The following table gives 13 crystals of space group P422 together with their density, formation energy and mean nearest-neighbour distance, as obtained from SevenNet-l3i5 calculations run in SevenNet. The mean atomic mass was not obtained from the calculations but simply worked out from each formula.

```
crystal	density (g/cm³)	formation energy (eV/atom)	mean nearest-neighbour distance (Å)	mean atomic mass (u)
ZrHfSi2O8	6.3	-3.00	1.77	38
Cr8B3C	6.8	-0.35	2.15	38
Cr8BC3	7.0	-0.20	2.12	39
ZrHfTi2O8	6.4	-3.20	1.93	41
ZrMoS8	3.7	-0.51	2.25	44
CsK3Ag4F12	4.4	-1.91	2.38	45
ZrHfNb2O8	7.1	-2.83	2.04	49
ZrMoSe8	5.7	-0.52	2.57	82
In8NiCuAg2	8.1	-0.05	2.83	105
BaAl4PbTe8	5.0	-0.68	2.79	105
ZrMoTe8	6.5	-0.34	2.91	121
Hf8Al3Ga	10.8	-0.32	2.80	132
Hf8AlGa3	11.5	-0.38	2.79	139
```

At one end of the range is ZrMoTe8, whose mean nearest-neighbour distance is largest in the table at 2.91 Å, and at the other end is ZrHfSi2O8, whose mean nearest-neighbour distance is smallest, at 1.77 Å. Crystals with a larger mean nearest-neighbour distance tend to have a higher mean atomic mass as well, although the trend is not strict. Look at Cr8B3C and ZrHfTi2O8 to see that the rule is not strict: Cr8B3C has a larger mean nearest-neighbour distance (2.15 Å against 1.93 Å), but a lower mean atomic mass (38 u against 41 u). Another exception is found with In8NiCuAg2 and Hf8AlGa3. In8NiCuAg2 has the larger mean nearest-neighbour distance of the two (2.83 Å against 2.79 Å), yet its mean atomic mass is lower than that of Hf8AlGa3 (105 u against 139 u). For ZrMoS8 2.25 Å, ZrMoSe8 2.57 Å, ZrMoTe8 2.91 Å, where one element is replaced by the next one down the same group, the mean nearest-neighbour distance goes up at each step.